### Effective electron mass and minimum direct gap of crystals of three elements

SIESTA calculations with PBEsol+D3(BJ) give the effective electron mass and minimum direct gap of the 6 crystals of three elements listed here. Geometries come from an earlier relaxation with PBE. The mean atomic mass requires no calculation beyond the formula.

```
crystal           electron mass (mₑ)  mean atomic mass (u)  minimum direct gap (eV)
LaClO (P4/nmm)                  0.86                 63.45                    4.036
MgBe3O4 (Cm)                    0.46                 14.42                    5.302
Si3Ge3N8 (C2)                   0.39                 29.59                    2.918
Si7SnC8 (P3m1)                  0.38                 25.71                    2.438
Zn3SiO5 (P4/nmm)                0.27                 33.80                    1.816
KInSe2 (I-42d)                  0.27                 77.97                    1.357
```

Minimum direct gap and effective electron mass tend to increase together across the table. Counter to this, the effective electron mass of MgBe3O4 (0.46 mₑ) is smaller than that of LaClO (0.86 mₑ), although MgBe3O4 has the larger minimum direct gap (5.302 eV against 4.036 eV).

Crystals that contain oxygen (3 in total) average 3.718 eV in minimum direct gap, the others 2.238 eV. MgBe3O4 has the largest minimum direct gap (5.302 eV), KInSe2 the smallest (1.357 eV).